This table holds mean nearest-neighbour distance and band gap for 8 films that contain oxygen, all calculated in VASP at the PBEsol level.

| crystal | crystal structure | film | mean nearest-neighbour distance (Å) | band gap (eV) |
|---|---|---|---|---|
| Sr2SO(11-20) | R-3m | 7.8 Å | 2.4810 | 2.293 |
| Y2O3(0001) | P-3m1 | 17.3 Å | 2.2596 | 4.239 |
| CeRuPO(100) | P4/nmm | 7.9 Å | 2.2549 | 0.000 |
| ZrHfO4(001) | P2/c | 10.6 Å | 2.0508 | 3.331 |
| MgZn2CdO4(010) | Amm2 | 11.8 Å | 1.9456 | 0.000 |
| Li2CuO2(010) | Immm | 5.5 Å | 1.9039 | 0.000 |
| LiGaO2(001) | P4_12_12 | 6.4 Å | 1.8206 | 2.677 |
| ZnBe3O4(110) | Amm2 | 6.4 Å | 1.6047 | 2.486 |

Sr2SO(11-20) has the largest mean nearest-neighbour distance, 2.4810 Å. ZnBe3O4(110) has the smallest, 1.6047 Å. In this set, band gap does not follow mean nearest-neighbour distance in any clear way. Compare Y2O3(0001) and CeRuPO(100): mean nearest-neighbour distance nearly equal at 2.2596 Å and 2.2549 Å, band gap well apart at 4.239 eV and 0.000 eV.